Each row is one of 10 films that contain hafnium. The columns give the electron affinity and minimum direct gap. These are calculated values (PBEsol, SIESTA). We did not relax the structures with the same method. The relaxation was done before, with PBE.

\begin{tabular}{lrrrr}
\hline
crystal & crystal structure & film & electron affinity (eV) & minimum direct gap (eV) \\
\hline
HfTiS4(010) & Pc & 17.9 Å & 5.35 & 0.4 \\
HfSiO4(010) & Cmmm & 6.6 Å & 5.35 & 2.0 \\
HfSnO4(001) & P2\_1/c & 8.1 Å & 4.37 & 2.1 \\
Sr2HfSnO6(100) & I4/m & 11.5 Å & 3.24 & 2.6 \\
ZrHfO4(100) & Pmmn & 7.2 Å & 2.35 & 3.6 \\
HfGeO4(001) & I4\_1/a & 10.6 Å & 3.94 & 3.7 \\
KLaHf2O6(100) & Imm2 & 11.7 Å & 2.18 & 3.7 \\
SrHfO3(100) & I4/mcm & 8.7 Å & 2.02 & 3.7 \\
Y2HfO5(001) & Cmcm & 10.9 Å & 0.72 & 3.7 \\
HfO2(101) & P4\_2/nmc & 11.9 Å & 2.68 & 4.2 \\
\hline
\end{tabular}

Compare the minimum direct gap and electron affinity columns. Mostly, where the minimum direct gap is larger, the electron affinity is smaller. Not all crystals follow it. HfGeO4(001) has a larger minimum direct gap than ZrHfO4(100), 3.7 eV versus 3.6 eV. Its electron affinity, however, is larger: 3.94 eV versus 2.35 eV.